**Computed minimum direct gaps for a set of crystals of space group R3m**

We calculated the minimum direct gaps of 10 crystals of space group R3m at the HSE03 level with the unnamed code. The values are listed in the table below. Structural relaxation had been carried out with PBEsol before the present calculations. We note that the mean atomic mass follows from the composition and was not computed.

```json
[
  {"crystal": "Si9Ge5", "mean atomic mass (u)": 44, "minimum direct gap (eV)": 1.42},
  {"crystal": "Y2ScAlN4", "mean atomic mass (u)": 38, "minimum direct gap (eV)": 1.98},
  {"crystal": "AlGa4N5", "mean atomic mass (u)": 38, "minimum direct gap (eV)": 3.11},
  {"crystal": "Al2SbP", "mean atomic mass (u)": 52, "minimum direct gap (eV)": 0.95},
  {"crystal": "Si3Ge", "mean atomic mass (u)": 39, "minimum direct gap (eV)": 1.65},
  {"crystal": "Y2ScGaN4", "mean atomic mass (u)": 44, "minimum direct gap (eV)": 2.21},
  {"crystal": "AlGa4As5", "mean atomic mass (u)": 68, "minimum direct gap (eV)": 1.41},
  {"crystal": "In2AsP", "mean atomic mass (u)": 84, "minimum direct gap (eV)": 0.66},
  {"crystal": "AlGa4P5", "mean atomic mass (u)": 46, "minimum direct gap (eV)": 2.51},
  {"crystal": "AlGa4Sb5", "mean atomic mass (u)": 91, "minimum direct gap (eV)": 0.81}
]
```

In most cases, a crystal whose minimum direct gap is larger has a mean atomic mass that is lower. AlGa4P5 and Si3Ge provide a counterexample. The minimum direct gap of AlGa4P5 is larger (2.51 eV against 1.65 eV), but the mean atomic mass of AlGa4P5 is higher (46 u against 39 u). Across the table, the minimum direct gap is largest for AlGa4N5 (3.11 eV) and smallest for In2AsP (0.66 eV).